### Outward shift of the neighbours, maximum shift of a host atom and density of states near the Fermi level for a set of point defects in crystals that contain sulfur

We report here the outward shift of the neighbours, maximum shift of a host atom and density of states near the Fermi level of 17 point defects in crystals that contain sulfur. Each value comes from an r2SCAN+D3(BJ) calculation run in VASP.

| crystal | crystal structure | defect | mean outward shift of neighbours (Å) | max. shift of a host atom (Å) | DOS within 0.4 eV of the Fermi level (states/eV per atom) |
|---|---|---|---|---|---|
| VMoSe2S2 | P-6m2 | Se-on-Mo antisite, cell of 24 atoms | 0.126 | 0.18 | 0.402 |
| NbW2MoS8 | Pmm2 | S vacancy (site 3 of 4), cell of 23 atoms | -0.060 | 0.08 | 0.168 |
| Nb2Se3S | P3m1 | Nb vacancy (next to 6 Se), cell of 23 atoms | 0.023 | 0.08 | 0.538 |
| PtSeS | P3m1 | S-on-Se antisite (site 2 of 4), cell of 36 atoms | -0.047 | 0.06 | 0.117 |
| Hf2TeSe2S | P3m1 | Se vacancy (site 1 of 2), cell of 23 atoms | -0.006 | 0.03 | 0.282 |
| TiMoSe2S2 | P-6m2 | Mo-on-Ti antisite, cell of 24 atoms | -0.025 | 0.03 | 0.396 |
| Pt2TeSe2S | P3m1 | Pt vacancy (next to 3 S and 3 Te), cell of 23 atoms | 0.112 | 0.22 | 0.371 |
| TiWSe2S2 | P-6m2 | S-on-W antisite, cell of 24 atoms | 0.057 | 0.10 | 0.468 |
| ZrWMo2S8 | Pmm2 | S-on-Mo antisite (site 2 of 2), cell of 24 atoms | 0.058 | 0.10 | 0.363 |
| TaWSeS3 | P3m1 | S-on-W antisite, cell of 24 atoms | 0.084 | 0.16 | 0.476 |
| TaMoS4 | P-6m2 | Ta-on-Mo antisite, cell of 24 atoms | 0.023 | 0.02 | 0.447 |
| TaWSe3S | P3m1 | Se vacancy (site 2 of 3), cell of 23 atoms | -0.051 | 0.06 | 0.396 |
| NbWSe3S | P3m1 | Nb vacancy, cell of 23 atoms | 0.055 | 0.17 | 0.283 |
| NbMoSe2S2 | P-6m2 | S-on-Mo antisite, cell of 24 atoms | 0.063 | 0.10 | 0.506 |
| TaWS4 | P-6m2 | W vacancy, cell of 23 atoms | 0.055 | 0.11 | 0.595 |
| Ta2Mo2Se7S | P3m1 | Ta vacancy (next to 3 S and 3 Se), cell of 35 atoms | 0.555 | 1.63 | 0.268 |
| TiMoTe2S2 | P-6m2 | Te-on-Ti antisite, cell of 24 atoms | 0.166 | 0.17 | 0.455 |

- There is a general tendency for the maximum shift of a host atom to be larger in crystals whose outward shift of the neighbours is larger.
- An exception is found in the Ta-on-Mo antisite in TaMoS4 and the S vacancy in NbW2MoS8. The outward shift of the neighbours is 0.023 Å for the Ta-on-Mo antisite in TaMoS4 and -0.060 Å for the S vacancy in NbW2MoS8, so the Ta-on-Mo antisite in TaMoS4 has the larger outward shift of the neighbours, while its maximum shift of a host atom, 0.02 Å, is smaller than that of the S vacancy in NbW2MoS8, 0.08 Å.
- Of all entries, the Ta-on-Mo antisite in TaMoS4 shows the smallest maximum shift of a host atom, 0.02 Å, and the Ta vacancy in Ta2Mo2Se7S the largest, 1.63 Å.